The table lists the mean nearest-neighbour distance and density of 11 crystals of three elements, calculated with rev-vdW-DF2 in VASP 6.6.1. Unlike the other columns, the mean atomic mass follows directly from the formula.

| crystal | structure | mean atomic mass (u) | mean nearest-neighbour distance (Å) | density (g/cm³) |
|---|---|---|---|---|
| WBiBr | P-6m2 | 157.6 | 2.803 | 11.2 |
| TaWO4 | P-6m2 | 71.5 | 2.066 | 9.9 |
| CuAgSn2 | P4mm | 102.2 | 2.818 | 8.3 |
| AlBiO3 | P4mm | 56.8 | 1.940 | 7.9 |
| CdGeSe2 | I4/mcm | 85.7 | 2.785 | 6.2 |
| GePbAs2 | R3m | 107.4 | 2.542 | 5.8 |
| InCuSe2 | I-42d | 84.1 | 2.482 | 5.6 |
| ZnCuO2 | P4/nmm | 40.2 | 1.974 | 5.4 |
| ZnSn4S5 | I4/mmm | 70.1 | 2.546 | 4.9 |
| Te3Se4O5 | Amm2 | 64.9 | 2.092 | 4.6 |
| ZrSn2S6 | P-3m1 | 57.9 | 2.584 | 4.2 |

- Crystals with a higher mean atomic mass mostly have a larger mean nearest-neighbour distance as well.
- Compare TaWO4 with ZrSn2S6: the mean atomic mass is 71.5 u against 57.9 u, while the mean nearest-neighbour distance is 2.066 Å against 2.584 Å, so TaWO4 has the smaller mean nearest-neighbour distance despite the higher mean atomic mass.
- The mean nearest-neighbour distance ranges from 1.940 Å for AlBiO3 to 2.818 Å for CuAgSn2.